# Summary of density of states near the Fermi level and Fermi velocity for crystals of space group R-3m

We calculated the density of states near the Fermi level and Fermi velocity of 17 crystals of space group R-3m with LDA, using GPAW, and the results are given below. The structures had been relaxed beforehand with PBEsol. Unlike the other columns, the mean atomic mass was fixed by the formula alone.

| crystal | mean atomic mass (u) | DOS within 0.2 eV of the Fermi level (states/eV per atom) | mean Fermi velocity (×10⁵ m/s) |
|---|---|---|---|
| AlCu | 45.26 | 0.30 | 9.8 |
| ZrTaC2 | 74.05 | 0.28 | 7.2 |
| Al2AsP | 39.96 | 0.32 | 7.2 |
| IrRu | 146.64 | 0.89 | 7.1 |
| AlWN2 | 59.71 | 0.25 | 6.9 |
| TiTaC2 | 63.21 | 0.30 | 6.7 |
| BaAg2Pb | 140.07 | 0.31 | 6.7 |
| RhRu | 101.99 | 0.99 | 6.3 |
| SrCd | 100.02 | 0.78 | 5.1 |
| CaCd | 76.24 | 0.86 | 5.0 |
| Cd2PF | 68.70 | 0.21 | 4.8 |
| TiNb | 70.39 | 1.61 | 4.0 |
| CoRu | 80.00 | 1.39 | 4.0 |
| CoPd | 82.68 | 1.11 | 3.5 |
| NiPt | 126.89 | 1.59 | 3.2 |
| MnFe3 | 55.62 | 1.26 | 2.7 |
| CeTi | 93.99 | 2.61 | 2.4 |

At the top of the range in Fermi velocity stood AlCu with 9.8 ×10⁵ m/s, and at the bottom CeTi with 2.4 ×10⁵ m/s. On the whole, the density of states near the Fermi level fell as the Fermi velocity rose, though not in every case. IrRu and Cd2PF went against this. IrRu had the higher Fermi velocity, 7.1 ×10⁵ m/s against 4.8 ×10⁵ m/s, but its density of states near the Fermi level, 0.89 states/eV per atom, was higher than the 0.21 states/eV per atom of Cd2PF. In the series CoRu 4.0 ×10⁵ m/s, RhRu 6.3 ×10⁵ m/s, IrRu 7.1 ×10⁵ m/s, where one element moved down its group, the Fermi velocity rose at each step.